# Results for crystals that contain platinum: band gaps

Below are calculated band gaps for 13 crystals that contain platinum. The values come from LDA (VWN) calculations run in FLEUR. All calculations start from structures previously relaxed with r2SCAN+D3(BJ). The mean atomic mass is not a result of the calculations. It follows from the formula.

```
crystal,structure,mean atomic mass (u),band gap (eV)
ZrPtSe2S2,Pm,84.7,0.401
TiPtTe4,P2/m,125.6,0.000
PtSnSe4,P2/m,104.9,0.260
Pt3TeSe5,P3m1,123.1,0.000
PtSn3S8,P-3m1,67.3,1.313
PtSe2,CdI2 type,117.7,0.000
PtS2,CdI2 type,86.4,0.487
PtSnS4,C2/m,73.7,0.668
Pt2SnSe6,P-3m1,109.2,0.000
Pt3Te4Se2,R3,139.3,0.000
Zr2PtS6,P-31m,63.3,1.119
PtO2,CdI2 type,75.7,1.252
TaPtS4,P2/m,84.0,0.000
```

Across the table, the mean atomic mass largely falls as the band gap rises. PtSnSe4 and TaPtS4 do not follow this: PtSnSe4 has the larger band gap (0.260 eV against 0.000 eV), but its mean atomic mass is higher (104.9 u against 84.0 u). Within one group, the band gap falls with each heavier member of the series PtO2 1.252 eV, PtS2 0.487 eV, PtSe2 0.000 eV.